### Films that contain chromium and their work function, mean nearest-neighbour distance and net spin moment per atom

We calculated the work function, mean nearest-neighbour distance and net spin moment per atom of 7 films that contain chromium with r2SCAN in VASP. The results are collected in the table below.

```
crystal         crystal structure    film  work function (eV)  mean nearest-neighbour distance (Å)  net moment per atom (μB)
Nb2CrCN2(010)                Imm2   4.3 Å               3.439                               2.0810                      0.46
CrO2(100)                P4_2/mnm   6.6 Å               6.635                               1.8380                      0.67
KCrS2(11-20)                 R-3m   3.6 Å               3.463                               2.5156                      0.75
Sr2CrO4(001)               I4/mmm  12.6 Å               3.090                               2.1065                      0.29
NaCrSe2(11-20)               R-3m   5.5 Å               4.371                               2.5862                      0.75
HfTiCrN3(010)                Imm2   8.6 Å               2.773                               2.0885                      0.40
CrCuS2(11-20)                 R3m   5.2 Å               5.298                               2.2453                      0.75
```

- The work function of Nb2CrCN2(010) is 3.439 eV and that of KCrS2(11-20) is 3.463 eV, almost the same. Their net spin moments per atom, 0.46 μB and 0.75 μB, differ clearly.
- When the crystals are compared by work function, those with a larger work function mostly also have a larger net spin moment per atom.
- CrO2(100) and KCrS2(11-20) do not follow this tendency. CrO2(100) has the larger work function (6.635 eV against 3.463 eV), but its net spin moment per atom is smaller (0.67 μB against 0.75 μB).